### Calculated density, minimum direct gap and mean nearest-neighbour distance for crystals that contain hafnium

The table lists density, minimum direct gap and mean nearest-neighbour distance for 10 crystals that contain hafnium, all calculated at the revPBE level with ABINIT 10.8.3.

| crystal | density (g/cm³) | minimum direct gap (eV) | mean nearest-neighbour distance (Å) |
|---|---|---|---|
| ZrHfSe4 (P-4m2) | 6.60 | 0.436 | 2.6975 |
| ZrHfS4 (P-4m2) | 5.23 | 1.000 | 2.5517 |
| HfTiS4 (P-4m2) | 4.94 | 0.384 | 2.4870 |
| HfPbO3 (cubic perovskite) | 9.86 | 2.521 | 2.2628 |
| HfO2 (fluorite) | 10.51 | 3.891 | 2.2106 |
| ZrHfO4 (P-4m2) | 7.94 | 4.356 | 2.0725 |
| HfO2 (P4_2/nmc) | 10.16 | 4.781 | 2.0707 |
| Hf5SiN8 (F-43m) | 9.67 | 1.186 | 2.0186 |
| HfTiO4 (P-4m2) | 7.32 | 2.477 | 1.9818 |
| HfGeO4 (P-4m2) | 7.84 | 1.071 | 1.9533 |

Between HfTiS4 (4.94 g/cm³) and HfO2 (fluorite) (10.51 g/cm³) lies the whole spread of density in this table. Broadly, where the density is higher, the minimum direct gap is larger too. Compare HfPbO3 with ZrHfO4. The density of HfPbO3 is 9.86 g/cm³, that of ZrHfO4 7.94 g/cm³, and yet the minimum direct gap of HfPbO3 (2.521 eV) is smaller than that of ZrHfO4 (4.356 eV). Usually revPBE overestimates volumes a little, so the densities are a little low.